Table of crystals that contain manganese with their density of states near the Fermi level and Fermi velocity

Each row of the table belongs to one of 15 crystals that contain manganese and shows its density of states near the Fermi level and Fermi velocity, as VASP calculates them with LAK. The crystal structures come from an earlier relaxation with PBEsol.

| crystal | DOS within 0.2 eV of the Fermi level (states/eV per atom) | mean Fermi velocity (×10⁵ m/s) |
|---|---|---|
| MnFe2Si (Heusler) | 0.918 | 2.922 |
| MnCo (WC type) | 1.270 | 3.166 |
| VMnAs2 (P-3m1) | 0.577 | 3.258 |
| MnRu2Si (Heusler) | 0.521 | 3.727 |
| MnFeCo (I4mm) | 0.499 | 3.999 |
| LaMg2Mn (P4/mmm) | 0.851 | 4.035 |
| TiMnRh2 (Heusler) | 0.251 | 4.108 |
| MnFe2Co (R-3m) | 0.579 | 4.314 |
| VMnSb2 (P-3m1) | 0.474 | 4.514 |
| MnCo2Ni (P4/mmm) | 0.572 | 4.567 |
| LaMnGa2 (P4/mmm) | 0.421 | 4.918 |
| MnNi3 (Cu3Au type) | 0.364 | 4.977 |
| MnNiPdPt (Pmmm) | 0.441 | 5.275 |
| MnCo2Ge (Heusler) | 0.336 | 5.475 |
| MnRh2Sn (Heusler) | 0.246 | 7.258 |

When we move to crystals whose Fermi velocity is higher, the density of states near the Fermi level mostly becomes lower. Compare MnNiPdPt with TiMnRh2: the Fermi velocity is 5.275 ×10⁵ m/s for MnNiPdPt and 4.108 ×10⁵ m/s for TiMnRh2, while the density of states near the Fermi level is 0.441 states/eV per atom and 0.251 states/eV per atom. So the crystal with the higher Fermi velocity here has the higher density of states near the Fermi level.

Compare MnFe2Co with MnRu2Si as well. Here the higher Fermi velocity belongs to MnFe2Co (4.314 ×10⁵ m/s, while MnRu2Si has 3.727 ×10⁵ m/s), and still MnFe2Co shows a higher density of states near the Fermi level, namely 0.579 states/eV per atom against 0.521 states/eV per atom. Although the Fermi velocity of LaMg2Mn (4.035 ×10⁵ m/s) almost equals that of TiMnRh2 (4.108 ×10⁵ m/s), their densities of states near the Fermi level differ clearly: 0.851 states/eV per atom against 0.251 states/eV per atom.